Density and mean nearest-neighbour distance in crystals of space group R-3m, computed values

We ran r2SCAN calculations in the unnamed plane-wave code for 9 crystals of space group R-3m. The table shows the resulting density and mean nearest-neighbour distance. The mean atomic mass is not a calculated result. It follows from the formula.

```
crystal  mean atomic mass (u)  density (g/cm³)  mean nearest-neighbour distance (Å)
TlBiS2                  119.4             7.26                                2.937
La2Ag17                 111.1             9.32                                2.845
La2PN                    80.7             5.85                                2.787
Sc2AsTe                  73.1             5.29                                2.777
InAgSeS                  83.4             6.52                                2.735
NaRhO2                   39.5             6.10                                2.144
Ti8C5                    34.1             4.58                                2.111
BaPd4O8                  53.2             5.50                                2.095
GaN                      41.9             5.82                                1.753
```

Compare the mean nearest-neighbour distance and mean atomic mass columns. Mostly, where the mean nearest-neighbour distance is larger, the mean atomic mass is higher too. Take NaRhO2 and BaPd4O8. The mean nearest-neighbour distance of NaRhO2 is larger (2.144 Å vs. 2.095 Å), but its mean atomic mass is lower (39.5 u vs. 53.2 u). This goes against the trend. Ti8C5 and GaN are also an exception. Ti8C5 has the larger mean nearest-neighbour distance (2.111 Å against 1.753 Å). But its mean atomic mass is lower: 34.1 u against 41.9 u. The mean nearest-neighbour distance spans from 1.753 Å for GaN to 2.937 Å for TlBiS2.